This record gives calculated band gap, ionisation energy and electron affinity for 12 films with (11-20) faces. The calculations were run in SIESTA with LDA. The geometries used were taken from prior relaxations with r2SCAN.

| crystal | crystal structure | film | band gap (eV) | ionisation energy (eV) | electron affinity (eV) |
|---|---|---|---|---|---|
| YAlO3(11-20) | R-3c | 7.9 Å | 3.99 | 6.675 | 2.684 |
| PbClF(11-20) | P6_3/mmc | 4.3 Å | 3.88 | 6.973 | 3.089 |
| Mg3HgSe2S2(11-20) | P3m1 | 10.4 Å | 1.89 | 5.912 | 4.022 |
| GaP(11-20) | wurtzite | 3.8 Å | 1.88 | 5.768 | 3.889 |
| Al3Ga2As5(11-20) | R3m | 4.0 Å | 1.85 | 5.577 | 3.724 |
| GaAlAs2(11-20) | R3m | 4.0 Å | 1.81 | 5.542 | 3.736 |
| In2SbAs(11-20) | P3m1 | 4.4 Å | 1.59 | 5.287 | 3.701 |
| SnPb4TeS4(11-20) | R3m | 4.2 Å | 1.30 | 4.681 | 3.378 |
| Ga2In3As3P2(11-20) | R3m | 8.2 Å | 1.18 | 5.167 | 3.986 |
| K2PtC2(11-20) | P-3m1 | 10.2 Å | 0.69 | 2.283 | 1.589 |
| Na2PdC2(11-20) | P-3m1 | 6.7 Å | 0.65 | 4.038 | 3.392 |
| In2AsP(11-20) | R3m | 6.3 Å | 0.56 | 5.224 | 4.669 |

In2AsP(11-20) came out with the largest electron affinity, 4.669 eV. At the other end, K2PtC2(11-20) gave 1.589 eV. Sorting the entries by band gap did not bring any order into the electron affinity. Averaged over the 3 crystals that contain phosphorus, the electron affinity was 4.181 eV. For the rest it was 3.257 eV.